**The mean nearest-neighbour distance, band gap and formation energy of crystals that contain iodine**

The table lists the mean nearest-neighbour distance, band gap and formation energy of 9 crystals that contain iodine, all calculated with PBEsol in VASP.

\begin{tabular}{lrrrr}
\hline
crystal & structure & mean nearest-neighbour distance (Å) & band gap (eV) & formation energy (eV/atom) \\
\hline
Li4I3Cl & Pm-3m & 2.874 & 4.102 & -1.4498 \\
Li4ICl3 & Pm-3m & 2.670 & 5.267 & -1.6829 \\
MgScTe2I & P2/m & 2.868 & 0.000 & -0.8637 \\
Cs2LuAgI6 & Fm-3m & 3.182 & 2.010 & -1.3945 \\
Zn4CI4 & I4/mmm & 2.591 & 0.000 & 0.2822 \\
BaCaI2F2 & R3m & 2.721 & 3.460 & -2.7672 \\
La6In8ICl & I4/m & 2.972 & 0.000 & -0.8734 \\
Na4IBr3 & Pm-3m & 3.028 & 3.899 & -1.5923 \\
Na3I2Br & P4/mmm & 3.353 & 2.047 & -1.3520 \\
\hline
\end{tabular}

The table shows a tendency for the formation energy to decrease as the band gap increases. One exception involves Li4I3Cl and BaCaI2F2. Although Li4I3Cl has the larger band gap, with 4.102 eV against 3.460 eV, its formation energy of −1.4498 eV/atom is higher than that of BaCaI2F2, −2.7672 eV/atom.

Some of these crystals exist only on paper, and calculations of this kind do not show whether all of them can be made.